Listed here are 9 crystals of three elements with their effective hole mass and minimum direct gap. The values were calculated with r2SCAN+D3(BJ), using the unnamed code. The calculations start from structures relaxed beforehand with PBE+D3(BJ).

\begin{tabular}{lrrr}
\hline
crystal & structure & hole mass (mₑ) & minimum direct gap (eV) \\
\hline
Sn5Se3S7 & P3m1 & 0.59 & 1.150 \\
Hf5Se3S7 & P3m1 & 0.28 & 1.224 \\
Ga3Te2Se & Cm & 0.37 & 1.100 \\
In2TeSe & R3m & 0.14 & 0.421 \\
Sc2H3Br3 & R32 & 0.52 & 2.464 \\
BiSbS3 & C2/m & 0.30 & 0.439 \\
GaIn3Se4 & P3m1 & 0.20 & 0.672 \\
Sb4Te3Se3 & Pm & 0.67 & 0.801 \\
Sc2I3Br3 & R3 & 0.71 & 2.675 \\
\hline
\end{tabular}

As a rule, though not without exceptions, the crystals whose minimum direct gap is larger also have the larger effective hole mass. Compared with Sb4Te3Se3, Hf5Se3S7 has the larger minimum direct gap (1.224 eV against 0.801 eV) and yet the smaller effective hole mass (0.28 mₑ against 0.67 mₑ).